Lattice parameter a, lattice parameter b, Poisson's ratio and estimated Vickers hardness of crystals of space group I2_12_12_1

This file covers 6 crystals of space group I2_12_12_1. Their lattice parameter a, lattice parameter b, Poisson's ratio and estimated Vickers hardness are results of calculations with PET-OMat-S in UPET, not measured values.

```
crystal   a (Å)   b (Å)  Poisson's ratio  estimated Vickers hardness (GPa)
SiSn     6.0576  6.0509             0.24                               5.0
AlGaAsP  5.6155  5.6254             0.24                               6.5
SiGe     5.5989  5.6034             0.21                               7.9
GaBSbP   5.3181  5.3169             0.24                               7.9
GaBP2    5.0188  5.1263             0.21                              12.0
SiC      4.4010  4.5094             0.24                              16.7
```

As a tendency, the estimated Vickers hardness is lower for crystals whose lattice parameter a is larger. Of the crystals listed, SiC has the highest estimated Vickers hardness (16.7 GPa) and SiSn the lowest (5.0 GPa).